Lattice parameter c, maximum zone-centre phonon frequency without LO shift and minimum optical phonon frequency of crystals of space group Pmn2_1 that contain carbon

The 9 crystals of space group Pmn2_1 that contain carbon in the table below were treated with PET-OMat-S in UPET 0.3.1, and their calculated lattice parameter c, maximum zone-centre phonon frequency without LO shift and minimum optical phonon frequency are listed.

\begin{tabular}{lrrr}
\hline
crystal & c (Å) & max. phonon at Γ, no LO shift (cm⁻¹) & min. optical phonon at Γ (cm⁻¹) \\
\hline
HgGeB2C & 4.5346 & 990 & 45.8 \\
Ir2B3C & 4.7053 & 1019 & 36.6 \\
ZrHfC & 5.4631 & 591 & 51.4 \\
Co2TeC & 5.3420 & 585 & 97.1 \\
Co2CS & 5.1350 & 636 & 121.0 \\
Ru2B3C & 4.6070 & 881 & -117.9 \\
ZnGeB2C & 4.6661 & 1188 & 44.5 \\
MgGeB2C & 4.6382 & 1145 & -68.5 \\
Ti2SiC & 4.8261 & 533 & 169.6 \\
\hline
\end{tabular}

Crystals with a higher minimum optical phonon frequency generally have a larger lattice parameter c as well. This tendency is not without exceptions. Ti2SiC has a higher minimum optical phonon frequency than ZrHfC (169.6 cm⁻¹ against 51.4 cm⁻¹), yet its lattice parameter c is smaller (4.8261 Å against 5.4631 Å). Averaged over the 5 crystals that contain boron, the lattice parameter c is 4.6302 Å. For the other crystals the mean is 5.1915 Å. A negative frequency in this table should be read as an imaginary one, and any such mode indicates that the structure is unstable in the form considered.